Calculations with PBEsol in VASP 6.6.1 gave the mean nearest-neighbour distance and density of states near the Fermi level listed here. The table holds 13 crystals of space group P4/mmm. Note on the mass column: it is taken from the formula, not from the calculations.

```
crystal    mean atomic mass (u)  mean nearest-neighbour distance (Å)  DOS within 0.2 eV of the Fermi level (states/eV per atom)
LuYTl6                   186.27                                 3.28                                                      0.454
Ta6PtRh                  172.96                                 2.76                                                      0.824
ZnTlPt2                  164.98                                 2.72                                                      0.446
NbW                      138.37                                 2.67                                                      0.637
Hf2NiRu                  129.19                                 2.74                                                      0.694
VIr                      121.58                                 2.65                                                      1.069
Fe2PdPt                  103.30                                 2.65                                                      0.620
Ta3Cr5                   100.35                                 2.56                                                      0.607
Al3Ni2Pt                  65.57                                 2.51                                                      0.384
MnFe6Pd                   62.05                                 2.45                                                      1.159
AlCu3                     54.41                                 2.56                                                      0.299
Y2NiSnO6                  45.12                                 2.05                                                      0.198
ZrTi2MoN4                 42.37                                 2.11                                                      0.502
```

There is a tendency here. A higher mean atomic mass mostly means a larger mean nearest-neighbour distance. The tendency does not hold for Al3Ni2Pt and AlCu3. The mean atomic mass is 65.57 u for Al3Ni2Pt and 54.41 u for AlCu3. The mean nearest-neighbour distance is 2.51 Å for Al3Ni2Pt and 2.56 Å for AlCu3, so smaller for Al3Ni2Pt. LuYTl6 has the largest mean nearest-neighbour distance, at 3.28 Å. Y2NiSnO6 has the smallest, at 2.05 Å.